### Ionisation energy, minimum direct gap and electron affinity of films with (110) faces that contain tellurium

The table below lists 17 films with (110) faces that contain tellurium with their ionisation energy, minimum direct gap and electron affinity, all calculated with HSE06 in VASP 6.6.1. The crystal structures were relaxed with PBEsol beforehand, and these calculations use those geometries.

```
crystal,crystal structure,film,ionisation energy (eV),minimum direct gap (eV),electron affinity (eV)
LiTeH(110),Pmc2_1,3.7 Å,5.883,4.1,1.867
ZnTe(110),zinc blende,6.4 Å,5.689,2.7,3.486
CaTe(110),rock salt,8.9 Å,4.860,2.6,2.415
Zn2TeSe(110),–,"8 Å, Te at the surface",5.547,2.6,2.937
ZnCdTe2(110),I-42d,8.9 Å,5.723,2.5,3.245
CdTe(110),zinc blende,9.3 Å,5.753,2.3,3.482
GaAgTe2(110),I-42d,11.1 Å,5.689,2.0,3.661
AlCuTe2(110),I-42d,8.5 Å,5.616,2.0,4.011
HgTe(110),zinc blende,4.6 Å,5.392,2.0,3.401
Ga2Cu2Te3S(110),–,"8 Å, S at the surface",5.561,1.9,3.754
SrPbTe2(110),–,"9 Å, Pb at the surface",5.362,1.4,4.146
GaCuTe2(110),I-42d,6.4 Å,5.449,1.2,4.560
Hg2TeSe(110),–,"9 Å, Te at the surface",5.227,1.2,4.054
TiPtSn2Te8(110),–,"11 Å, Ti at the surface",5.377,1.0,4.521
CaCdTe2(110),–,"9 Å, Cd at the surface",5.819,1.0,4.989
GeSnTe2(110),P4/mmm,12.2 Å,4.329,0.8,3.639
ZrPtSn2Te8(110),–,"11 Å, Zr at the surface",5.157,0.5,4.731
```

The minimum direct gap and the electron affinity tend to move in opposite directions in this table. The trend breaks for SrPbTe2(110) and GeSnTe2(110). Although SrPbTe2(110) has the larger minimum direct gap of the two (1.4 eV and 0.8 eV), its electron affinity is larger, at 4.146 eV against 3.639 eV. LiTeH(110) sits at the low end with an electron affinity of 1.867 eV, and CaCdTe2(110) at the high end with 4.989 eV. For the 3 crystals that contain tin, the mean electron affinity comes to 4.297 eV, compared with 3.572 eV for all other entries.